**Films with (11-20) faces that contain tellurium, computed electron affinity and ionisation energy**

The following table contains the electron affinity and ionisation energy of 18 films with (11-20) faces that contain tellurium. All values are calculated, using PBE in VASP 6.6.1. All calculations start from geometries relaxed with PBEsol.

| crystal | crystal structure | film | electron affinity (eV) | ionisation energy (eV) |
|---|---|---|---|---|
| Cd5TeSeS3(11-20) | R3m | 6.4 Å | 4.00 | 5.6 |
| ZnCdTeSe(11-20) | P3m1 | 8.6 Å | 3.79 | 5.5 |
| Cd2TeSe(11-20) | R3m | 6.7 Å | 3.90 | 5.4 |
| ZnTe(11-20) | wurtzite | 8.6 Å | 3.16 | 5.3 |
| Cd2HgTe2Se(11-20) | P3m1 | 9.0 Å | 4.14 | 5.2 |
| Hg2TeS(11-20) | R3m | 8.8 Å | 4.42 | 5.1 |
| HgTe(11-20) | wurtzite | 11.5 Å | 4.30 | 4.9 |
| CdPbTeSe(11-20) | R3m | 6.4 Å | 3.27 | 4.9 |
| CdPbTe2(11-20) | R-3m | 4.4 Å | 3.80 | 4.8 |
| Ge3TeSeS(11-20) | P3m1 | 4.0 Å | 3.83 | 4.8 |
| LiScTe2(11-20) | R3m | 9.2 Å | 3.92 | 4.7 |
| GeTe(11-20) | R3m | 12.5 Å | 4.05 | 4.6 |
| CrCdTeS(11-20) | P3m1 | 7.6 Å | 4.35 | 4.6 |
| AlInTeC(11-20) | R3m | 7.1 Å | 4.15 | 4.6 |
| SnPb4TeSe4(11-20) | R3m | 8.7 Å | 3.72 | 4.5 |
| ZnSnTe3(11-20) | R3m | 8.4 Å | 4.45 | 4.5 |
| Pb5TeSeS3(11-20) | R3m | 6.4 Å | 3.89 | 4.5 |
| Ge2SnTe2Se(11-20) | P3m1 | 4.2 Å | 3.92 | 4.5 |

Averaged over the 3 crystals that contain tin, the ionisation energy is 4.5 eV. For the others the average is 5.0 eV. For these crystals, knowing the ionisation energy gives little indication of the electron affinity.